Calculated Poisson's ratio, elastic constant C13 and longitudinal speed of sound of crystals of space group P3m1

For 12 crystals of space group P3m1 I calculated the Poisson's ratio, elastic constant C13 and longitudinal speed of sound with MACE-MPA-0, running the calculations in MACE. The table lists the results.

```json
[
  {"crystal": "HfWMo2N4", "Poisson's ratio": 0.297, "C13 (GPa)": 230.76, "longitudinal speed of sound (km/s)": 6.79},
  {"crystal": "HfTiRuN3", "Poisson's ratio": 0.334, "C13 (GPa)": 85.11, "longitudinal speed of sound (km/s)": 4.90},
  {"crystal": "V3Ge2Sn2C3", "Poisson's ratio": 0.395, "C13 (GPa)": 78.31, "longitudinal speed of sound (km/s)": 4.59},
  {"crystal": "AlGa2AsN2", "Poisson's ratio": 0.303, "C13 (GPa)": 65.47, "longitudinal speed of sound (km/s)": 5.47},
  {"crystal": "HgSiPN", "Poisson's ratio": 0.370, "C13 (GPa)": 65.07, "longitudinal speed of sound (km/s)": 4.56},
  {"crystal": "Al3As2P", "Poisson's ratio": 0.314, "C13 (GPa)": 53.88, "longitudinal speed of sound (km/s)": 6.52},
  {"crystal": "Si4GeSn", "Poisson's ratio": 0.298, "C13 (GPa)": 47.69, "longitudinal speed of sound (km/s)": 5.79},
  {"crystal": "Zn4TeS3", "Poisson's ratio": 0.315, "C13 (GPa)": 34.47, "longitudinal speed of sound (km/s)": 4.45},
  {"crystal": "BeCd5Se3S3", "Poisson's ratio": 0.362, "C13 (GPa)": 33.32, "longitudinal speed of sound (km/s)": 3.78},
  {"crystal": "GaIn3As4", "Poisson's ratio": 0.305, "C13 (GPa)": 28.63, "longitudinal speed of sound (km/s)": 4.01},
  {"crystal": "ZnCd2Se3", "Poisson's ratio": 0.344, "C13 (GPa)": 28.42, "longitudinal speed of sound (km/s)": 3.50},
  {"crystal": "Sr3GeTe", "Poisson's ratio": 0.318, "C13 (GPa)": 15.34, "longitudinal speed of sound (km/s)": 3.23}
]
```

Of all the crystals here, HfWMo2N4 has the highest longitudinal speed of sound (6.79 km/s) and Sr3GeTe the lowest longitudinal speed of sound (3.23 km/s). Most crystals with a higher longitudinal speed of sound also come out with a higher elastic constant C13. Al3As2P has a higher longitudinal speed of sound than HfTiRuN3 (6.52 km/s against 4.90 km/s), yet its elastic constant C13 is lower (53.88 GPa against 85.11 GPa). Si4GeSn is a further exception when compared with V3Ge2Sn2C3. Its longitudinal speed of sound of 5.79 km/s is higher than the 4.59 km/s of V3Ge2Sn2C3, and still its elastic constant C13 of 47.69 GPa is lower than the 78.31 GPa of V3Ge2Sn2C3.